### Calculated mean nearest-neighbour distance and maximum atomic spin moment for crystals that contain titanium

The table lists the mean nearest-neighbour distance and maximum atomic spin moment of 16 crystals that contain titanium, all calculated with PBEsol in VASP 6.6.1.

<table>
<tr><th>crystal</th><th>structure</th><th>mean nearest-neighbour distance (Å)</th><th>max. spin moment of an atom (μB)</th></tr>
<tr><td>TiVO4</td><td>I4_1md</td><td>1.86</td><td>0.943</td></tr>
<tr><td>Ti3VO8</td><td>C222</td><td>1.91</td><td>0.839</td></tr>
<tr><td>ZrTi2NbO8</td><td>Pmm2</td><td>1.97</td><td>0.279</td></tr>
<tr><td>ScTi2BiO6</td><td>R3</td><td>2.04</td><td>0.746</td></tr>
<tr><td>TiTaO4</td><td>R-3m</td><td>2.08</td><td>0.748</td></tr>
<tr><td>La2TiCuO6</td><td>Fm-3m</td><td>2.09</td><td>0.612</td></tr>
<tr><td>HfTiTaO6</td><td>Imm2</td><td>2.11</td><td>0.740</td></tr>
<tr><td>Ti7CrN8</td><td>P-3m1</td><td>2.11</td><td>1.637</td></tr>
<tr><td>HfTiTa2O8</td><td>I4/mmm</td><td>2.13</td><td>0.884</td></tr>
<tr><td>Hf4TiCrC2N4</td><td>Amm2</td><td>2.14</td><td>2.461</td></tr>
<tr><td>TiClF3</td><td>cubic perovskite</td><td>2.14</td><td>0.475</td></tr>
<tr><td>Cs2TiInH6</td><td>Fm-3m</td><td>2.21</td><td>0.754</td></tr>
<tr><td>Ti2Cr2CuAgS8</td><td>Imm2</td><td>2.32</td><td>2.702</td></tr>
<tr><td>TiCo8W3</td><td>P-4m2</td><td>2.43</td><td>0.289</td></tr>
<tr><td>TiNb3Co8</td><td>P3m1</td><td>2.46</td><td>0.615</td></tr>
<tr><td>Ti2TaAl3Co6</td><td>Pmm2</td><td>2.47</td><td>0.246</td></tr>
</table>

We find the largest maximum atomic spin moment for Ti2Cr2CuAgS8, at 2.702 μB, and the smallest maximum atomic spin moment for Ti2TaAl3Co6, at 0.246 μB. In this table, the mean nearest-neighbour distance and the maximum atomic spin moment show no clear relation.